For 18 point defects in crystals that contain mercury, we calculated the outward shift of the neighbours and maximum shift of a host atom with PBEsol, using the unnamed code. The results are collected in the table that follows.

| crystal | crystal structure | defect | mean outward shift of neighbours (Å) | max. shift of a host atom (Å) |
|---|---|---|---|---|
| Cd3HgTe2SeS | Cm | Se vacancy, cell of 31 atoms | −0.2 | 1.98 |
| In2HgTe4 | I-4 | In vacancy (site 1 of 2), cell of 34 atoms | −0.7 | 0.93 |
| CdHgSeS | Pmm2 | S vacancy, cell of 31 atoms | −0.1 | 0.79 |
| ZnHg3Se2S2 | Pmm2 | Se vacancy, cell of 31 atoms | −0.1 | 0.78 |
| HgP4 | P2_1/c | P-on-Hg antisite, cell of 40 atoms | −0.1 | 0.67 |
| Zn2Hg3Te4Se | R3m | Se-on-Hg antisite (site 2 of 3), cell of 30 atoms | 0.0 | 0.62 |
| Cd3Hg3Te5S | Cm | Te-on-Hg antisite (site 1 of 3), cell of 36 atoms | 0.1 | 0.55 |
| Cd3Hg2S5 | R3m | S-on-Hg antisite (site 2 of 2), cell of 30 atoms | 0.0 | 0.52 |
| Cd2Hg2TeSe3 | Pm | Hg vacancy (next to 3 Se and 1 Te), cell of 31 atoms | −0.3 | 0.48 |
| CuAgHgGeTe4 | I-4 | Ge-on-Ag antisite, cell of 32 atoms | 0.1 | 0.44 |
| HgZnTe2 | P6_3mc | Zn vacancy, cell of 31 atoms | −0.2 | 0.40 |
| HgSe | I-4m2 | Hg vacancy, −0.75% biaxial strain in the (001) plane, cell of 31 atoms | −0.3 | 0.27 |
| Zn2Cd2HgS5 | R3m | Cd vacancy (site 2 of 2), cell of 29 atoms | −0.2 | 0.22 |
| Cd5HgS6 | P3m1 | Cd vacancy (site 4 of 5), cell of 35 atoms | −0.1 | 0.22 |
| ZnCd2Hg2S5 | Cm | Cd vacancy (site 1 of 2), cell of 49 atoms | −0.2 | 0.22 |
| Ga2HgSe4 | I-4 | Hg-on-Ga antisite (site 1 of 2), cell of 35 atoms | 0.2 | 0.22 |
| CdHgS2 | R3m | Cd vacancy, cell of 27 atoms | −0.1 | 0.20 |
| Zn3Hg2SeS4 | R3m | Se-on-S antisite (next to 1 Hg and 3 Zn), cell of 30 atoms | 0.1 | 0.12 |

The largest maximum shift of a host atom belongs to the Se vacancy in Cd3HgTe2SeS (1.98 Å), while the Se-on-S antisite in Zn3Hg2SeS4 has the smallest (0.12 Å). There is no evident pattern connecting the maximum shift of a host atom with the outward shift of the neighbours among these crystals. If we separate the 7 crystals that contain tellurium from the rest, the mean maximum shift of a host atom comes to 0.77 Å for that group and 0.38 Å for the others.